Using UPET, the outward shift of the neighbours, maximum shift of a host atom and defect formation energy of 6 point defects in crystals that contain gold were calculated with PET-OMat-S+D3(BJ). The results are tabulated below.

| crystal | crystal structure | defect | mean outward shift of neighbours (Å) | max. shift of a host atom (Å) | defect formation energy (eV) |
|---|---|---|---|---|---|
| KAuS | Cmcm | S vacancy, cell of 23 atoms | -0.171 | 0.340 | 2.531 |
| Au2Pb | cubic Laves | Au vacancy, cell of 23 atoms | -0.145 | 0.162 | 0.619 |
| Rb3K3Au2O2 | P-4m2 | K-on-Rb antisite (site 1 of 2), cell of 30 atoms | -0.092 | 0.272 | -0.105 |
| Y3Au3Sb4 | I-43d | Y vacancy, cell of 39 atoms | -0.025 | 0.059 | 3.755 |
| CsAuCl3 | I4/mmm | Cs vacancy, cell of 29 atoms | 0.031 | 0.139 | 4.858 |
| LiAgAu2I8 | P-1 | Ag-on-Au antisite (site 1 of 2), cell of 24 atoms | 0.048 | 0.091 | 0.087 |

Crystals with a larger outward shift of the neighbours mostly have a smaller maximum shift of a host atom. Not all crystals follow this pattern. For the K-on-Rb antisite in Rb3K3Au2O2, the outward shift of the neighbours is -0.092 Å and thus larger than the -0.145 Å of the Au vacancy in Au2Pb, while the maximum shift of a host atom of the K-on-Rb antisite in Rb3K3Au2O2 (0.272 Å) is larger than that of the Au vacancy in Au2Pb (0.162 Å). The outward shift of the neighbours is largest for the Ag-on-Au antisite in LiAgAu2I8 and smallest for the S vacancy in KAuS, with values of 0.048 Å and -0.171 Å respectively. Neutral defects are assumed throughout, with energies for atoms exchanged with the pure elements.